**Crystals of space group R-3m: mean nearest-neighbour distances**

For 15 crystals of space group R-3m, the table gives mean nearest-neighbour distances. The values come from vdW-DF-cx calculations that I run in SIESTA. The mean atomic mass is taken from the formula, not from the calculations.

```json
[
  {"crystal": "Li2Co3SbO8", "mean atomic mass (u)": 31.46, "mean nearest-neighbour distance (Å)": 1.94},
  {"crystal": "LiCoO2", "mean atomic mass (u)": 24.47, "mean nearest-neighbour distance (Å)": 1.97},
  {"crystal": "LiGaO2", "mean atomic mass (u)": 27.17, "mean nearest-neighbour distance (Å)": 2.06},
  {"crystal": "Zr2HfTi2N5", "mean atomic mass (u)": 52.67, "mean nearest-neighbour distance (Å)": 2.20},
  {"crystal": "Ba2CuO2F", "mean atomic mass (u)": 64.87, "mean nearest-neighbour distance (Å)": 2.24},
  {"crystal": "Zn2Sn3O5", "mean atomic mass (u)": 56.69, "mean nearest-neighbour distance (Å)": 2.33},
  {"crystal": "Nb2NiRuSi2", "mean atomic mass (u)": 66.96, "mean nearest-neighbour distance (Å)": 2.48},
  {"crystal": "MgIn2Se4", "mean atomic mass (u)": 81.40, "mean nearest-neighbour distance (Å)": 2.60},
  {"crystal": "LaIr3", "mean atomic mass (u)": 178.89, "mean nearest-neighbour distance (Å)": 2.75},
  {"crystal": "SnSe2", "mean atomic mass (u)": 92.22, "mean nearest-neighbour distance (Å)": 2.76},
  {"crystal": "NbW", "mean atomic mass (u)": 138.37, "mean nearest-neighbour distance (Å)": 2.80},
  {"crystal": "Ge5Te2S3", "mean atomic mass (u)": 71.45, "mean nearest-neighbour distance (Å)": 2.81},
  {"crystal": "CaLi4HgSn2", "mean atomic mass (u)": 63.23, "mean nearest-neighbour distance (Å)": 2.82},
  {"crystal": "Sn5Te2S3", "mean atomic mass (u)": 94.49, "mean nearest-neighbour distance (Å)": 3.00},
  {"crystal": "GaInBi2", "mean atomic mass (u)": 150.63, "mean nearest-neighbour distance (Å)": 3.02}
]
```

Of all the crystals here, GaInBi2 comes out with the largest mean nearest-neighbour distance (3.02 Å), while Li2Co3SbO8 has the smallest (1.94 Å). I see a tendency for the mean atomic mass to be higher in crystals whose mean nearest-neighbour distance is larger. CaLi4HgSn2 and MgIn2Se4 go against this: CaLi4HgSn2 has the larger mean nearest-neighbour distance (2.82 Å against 2.60 Å), yet its mean atomic mass is lower, 63.23 u against 81.40 u.